## Crystals that contain nitrogen: calculated effective hole mass and minimum direct gap

The effective hole mass and minimum direct gap reported here for 11 crystals that contain nitrogen are calculated values. I obtained them with GLLB-SC, as implemented in GPAW, and list them in the table. The crystal structures were relaxed beforehand with PBE. Unlike the other columns, the mean atomic mass is not a result of the calculations but is fixed by the formula.

| crystal | hole mass (mₑ) | minimum direct gap (eV) | mean atomic mass (u) |
|---|---|---|---|
| Ga3InN4 (Pc) | 0.43 | 1.9 | 47.50 |
| Si5GeN8 (Pm) | 1.17 | 6.2 | 23.22 |
| Al2InN3 (Cm) | 0.75 | 2.9 | 35.13 |
| AlGa2N3 (P3m1) | 0.51 | 3.6 | 34.74 |
| ScGa2BN4 (Pm) | 0.51 | 3.6 | 31.41 |
| ScAlGaN3 (P3m1) | 0.78 | 3.7 | 30.61 |
| Al5BN6 (P3m1) | 0.82 | 6.0 | 19.15 |
| AlIn2N3 (I-4m2) | 0.24 | 1.2 | 49.77 |
| Sc4Ga3BN8 (Pm) | 1.26 | 3.7 | 31.99 |
| B6PN5 (Cm) | 0.35 | 2.8 | 13.82 |
| YAl3Ga2N6 (P3m1) | 1.27 | 3.7 | 32.78 |

The effective hole mass ranges from 0.24 mₑ for AlIn2N3 to 1.27 mₑ for YAl3Ga2N6. I observe a general tendency for the minimum direct gap to be larger in crystals whose effective hole mass is larger, with some exceptions. This does not hold for Sc4Ga3BN8 and Al5BN6. Although Sc4Ga3BN8 has the larger effective hole mass (1.26 mₑ against 0.82 mₑ), its minimum direct gap (3.7 eV) is smaller than that of Al5BN6 (6.0 eV). Splitting the table, the 3 crystals that contain indium average 0.47 mₑ in effective hole mass, while the others average 0.83 mₑ.

These calculations leave open whether each crystal can be made. Some of the structures exist only on paper.